# Point defects in crystals that contain oxygen: maximum atomic spin moment and maximum gap near the Fermi level

The table lists the maximum atomic spin moment and maximum gap near the Fermi level of 19 point defects in crystals that contain oxygen, as calculated with LAK in VASP 6.6.1. Structures relaxed beforehand with PBE were used.

| crystal | crystal structure | defect | max. spin moment of an atom (μB) | max. gap near the Fermi level (eV) |
|---|---|---|---|---|
| CrBiO3 | R32 | Bi vacancy, cell of 29 atoms | 2.9 | 1.0 |
| ZrTiO4 | P2_1 | V-doped, cell of 24 atoms | 1.0 | 1.2 |
| Ba2HfTiO6 | P4/mmm | V-doped, cell of 40 atoms | 1.0 | 1.5 |
| Cs2SrV4O12 | P4/mmm | V vacancy, cell of 37 atoms | 0.8 | 1.8 |
| Lu2TaNbO8 | P2 | Cu interstitial, cell of 25 atoms | 0.7 | 1.6 |
| Mg5ZnO6 | C2/m | 16.7% N | 0.6 | 2.4 |
| Ca2WMoO8 | C2 | 6.25% N | 0.6 | 1.8 |
| AlGaO3 | C2/m | 16.7% N | 0.5 | 2.5 |
| GeO2 | P4_2/mnm | Ge vacancy, cell of 23 atoms | 0.5 | 1.9 |
| LuAlO3 | Cm | Lu vacancy (7-fold site), cell of 29 atoms | 0.4 | 4.7 |
| Sr3Ti2O7 | I4/mmm | Sr vacancy (12-fold site), cell of 23 atoms | 0.4 | 2.1 |
| CeO2 | fluorite | O vacancy, cell of 23 atoms | 0.3 | 2.2 |
| MgZnO2 | R3m | 25% Li, +0.8% biaxial strain in the (0001) plane | 0.3 | 2.4 |
| Na5Ag3O4 | I4/mmm | Na vacancy (10-fold site), cell of 23 atoms | 0.2 | 0.8 |
| Li2TaNbO6 | R3 | Hg-doped, cell of 40 atoms | 0.2 | 3.4 |
| Y2O3 | R-3c | Hg-doped, cell of 30 atoms | 0.1 | 3.2 |
| ZrHfSi2O8 | I-4 | Ga-doped, cell of 24 atoms | 0.1 | 4.8 |
| Zr3HfO8 | Amm2 | Lu-doped, cell of 24 atoms | 0.1 | 4.7 |
| KNaSb2O6 | R3 | Na vacancy, cell of 39 atoms | 0.1 | 3.2 |

A maximum gap near the Fermi level of 4.8 eV is calculated for Ga-doped ZrHfSi2O8, the largest value in the table. The smallest, 0.8 eV, belongs to the Na vacancy in Na5Ag3O4. The maximum atomic spin moment mostly decreases as the maximum gap near the Fermi level increases. An exception is Mg5ZnO6 with 16.7% N: its maximum gap near the Fermi level is larger than that of the Na vacancy in Na5Ag3O4 (2.4 eV against 0.8 eV), yet its maximum atomic spin moment is larger (0.6 μB against 0.2 μB). Crystals that contain hafnium, 3 in number, have a mean maximum gap near the Fermi level of 3.7 eV. For the others the mean is 2.3 eV.